**Crystals of space group I4/mcm that contain oxygen compared by birefringence, volume per atom, refractive index and minimum direct gap**

For 6 crystals of space group I4/mcm that contain oxygen, birefringence, volume per atom, refractive index and minimum direct gap were calculated with PBE in VASP and are tabulated below.

```
crystal,"birefringence, extraordinary less ordinary index",volume per atom (Å³),long-wavelength refractive index,minimum direct gap (eV)
BaZrO3,0.006,15.20,2.2,3.12
SrZrO3,0.031,14.21,2.1,3.71
LaAlO3,0.035,11.13,2.2,3.68
CaTiO3,0.014,11.48,2.5,2.26
SrHfO3,0.030,13.90,2.1,4.12
LuAlO3,0.100,9.97,2.1,4.05
```

Among these crystals, BaZrO3 shows the largest volume per atom and LuAlO3 the smallest, with 15.20 Å³ and 9.97 Å³. Birefringence and volume per atom tend to move in opposite directions across the table. Counter to this, the volume per atom of SrZrO3 (14.21 Å³) is larger than that of CaTiO3 (11.48 Å³), although SrZrO3 has the higher birefringence (0.031 against 0.014).